SIESTA was used with LDA to calculate volume per atom, formation energy and maximum atomic spin moment. The calculations cover 6 crystals of four elements. The table below gives the results. The mean atomic mass is fixed by the composition. The calculations play no part in it.

\begin{tabular}{lrrrrr}
\hline
crystal & structure & volume per atom (Å³) & formation energy (eV/atom) & mean atomic mass (u) & max. spin moment of an atom (μB) \\
\hline
V4Ge3Sn2C3 & P3m1 & 16.0 & 0.622 & 57.9 & 1.59 \\
TaCoAgRu & Pmmm & 13.8 & 0.041 & 112.2 & 0.59 \\
NbFeSn2O6 & P4/mmm & 11.8 & -2.022 & 48.2 & 2.18 \\
Co5Ni2Si2Ge2 & P3m1 & 11.1 & -0.373 & 55.8 & 0.00 \\
NbVCr2O8 & Pmmm & 9.8 & -2.642 & 31.3 & 2.27 \\
LiFePO4 & Pnma & 9.7 & -2.266 & 22.5 & 3.57 \\
\hline
\end{tabular}

Of all crystals in the table, V4Ge3Sn2C3 has the largest volume per atom, with 16.0 Å³. LiFePO4 has the smallest, with 9.7 Å³. Sorting by formation energy gives a rough picture of the volume per atom. Crystals with a higher formation energy mostly also have a larger volume per atom. The tendency does not hold for every pair. For Co5Ni2Si2Ge2, the formation energy is higher than for NbFeSn2O6 (-0.373 eV/atom and -2.022 eV/atom), but the volume per atom is smaller (11.1 Å³ and 11.8 Å³). Of the crystals in the table, 3 contain oxygen. Their mean volume per atom is 10.4 Å³. For the rest the mean is 13.6 Å³.